Calculations with LDA in GPAW give the effective hole mass and minimum direct gap of the 11 crystals that contain scandium listed below. Before these calculations, all structures were relaxed with a different method, PBEsol. The mean atomic mass is not a calculated result. It follows directly from the formula.

| crystal | structure | mean atomic mass (u) | hole mass (mₑ) | minimum direct gap (eV) |
|---|---|---|---|---|
| ScAlO3 | R3c | 24.0 | 1.096 | 4.8 |
| ScAlN2 | P-4m2 | 25.0 | 1.846 | 2.8 |
| ScAlGa2O6 | Cm | 30.7 | 2.526 | 3.5 |
| ScAl2InO6 | P-3m1 | 31.0 | 1.573 | 3.1 |
| Sc3InO6 | Cm | 34.6 | 3.299 | 3.6 |
| Sc2AlGaS6 | R3 | 37.9 | 0.398 | 1.8 |
| ScAgO2 | P6_3/mmc | 46.2 | 1.393 | 2.7 |
| ScInN2 | P3m1 | 46.9 | 0.539 | 1.2 |
| ScTaO4 | Cmmm | 48.3 | 2.079 | 2.5 |
| Sc2AlGaSe6 | R3 | 66.0 | 0.322 | 1.2 |
| ScAuO2 | P6_3/mmc | 68.5 | 0.606 | 1.9 |

There is a tendency for the mean atomic mass to be lower in crystals whose minimum direct gap is larger. The tendency does not hold for Sc3InO6 and ScAlN2. The minimum direct gap of Sc3InO6 is larger (3.6 eV against 2.8 eV), but its mean atomic mass is higher (34.6 u against 25.0 u). Averaged over the 7 crystals that contain oxygen, the minimum direct gap is 3.2 eV. For the remaining crystals it is 1.8 eV.